Computed minimum direct gap, ionisation energy and electron affinity for films with (110) faces

The table below lists the minimum direct gap, ionisation energy and electron affinity of 14 films with (110) faces, all calculated with PBE0@PBE in GPAW. The atomic positions and cell shapes had already been relaxed with PBEsol before the present calculations.

```
crystal,crystal structure,film,minimum direct gap (eV),ionisation energy (eV),electron affinity (eV)
SiGeO4(110),C222_1,10.0 Å,6.54,9.81,3.34
Ta2O5(110),Cmmm,7.3 Å,6.06,8.22,2.91
BN(110),zinc blende,12.7 Å,5.33,7.96,3.28
CsI(110),CsCl type,19.1 Å,5.20,6.03,0.83
MgO(110),rock salt,13.4 Å,4.45,6.37,1.92
ZnS(110),zinc blende,7.6 Å,4.42,7.28,2.86
BaS(110),rock salt,9.1 Å,3.94,4.96,1.11
Cs2PtBr6(110),Fm-3m,3.8 Å,3.74,7.53,3.83
BaTe(110),–,"10 Å, Ba at the surface",3.21,4.90,1.92
InP(110),–,"8 Å, P at the surface",2.65,5.97,3.33
ZnSe2(110),Pa-3,8.8 Å,2.61,6.16,3.60
GaInP2(110),Pmn2_1,10.7 Å,2.54,5.38,2.98
SiGe(110),zinc blende,"7.8 Å, H-capped",2.49,5.24,2.76
Al2SbAs(110),–,"8 Å, Sb at the surface",2.14,5.41,3.75
```

The minimum direct gap and the ionisation energy go roughly hand in hand: a larger minimum direct gap usually comes with a higher ionisation energy. CsI(110) and Cs2PtBr6(110) go against this trend. CsI(110) has the larger minimum direct gap of the two (5.20 eV against 3.74 eV), yet its ionisation energy, 6.03 eV, is lower than that of Cs2PtBr6(110), 7.53 eV. The mean ionisation energy is 8.13 eV for the 3 crystals that contain oxygen and 6.07 eV for all other crystals in the table.